### Calculated values of band gaps: crystals that contain lead

Listed here are 8 crystals that contain lead together with their band gaps, as calculated in VASP at the rVV10 level. Before these calculations, the structures had been relaxed using PBE. The mean atomic mass is not a calculated result but follows directly from the formula.

| crystal | mean atomic mass (u) | band gap (eV) |
|---|---|---|
| Cd3Pb3Te5S (Pmmm) | 135.7 | 0.00 |
| SnPbO3 (Amm2) | 74.8 | 0.91 |
| TiNbPb2O6 (P4/mmm) | 65.1 | 0.00 |
| PbTiO3 (cubic perovskite) | 60.6 | 1.60 |
| PbTiO3 (P4mm) | 60.6 | 1.90 |
| PbTiO3 (I4/m) | 60.6 | 2.36 |
| SrTi2PbO6 (P4/mmm) | 48.7 | 1.86 |
| CaTi2PbO6 (P4/mmm) | 43.9 | 1.88 |

There is a broad tendency for the band gap to fall as the mean atomic mass rises, with some exceptions. PbTiO3 (P4mm) and SrTi2PbO6 run against this trend. The mean atomic mass of PbTiO3 (P4mm) is higher (60.6 u versus 48.7 u), while its band gap is larger (1.90 eV versus 1.86 eV). Likewise, PbTiO3 (I4/m) has a higher mean atomic mass than CaTi2PbO6 (60.6 u and 43.9 u respectively), although its band gap, 2.36 eV, is larger than the 1.88 eV found for CaTi2PbO6.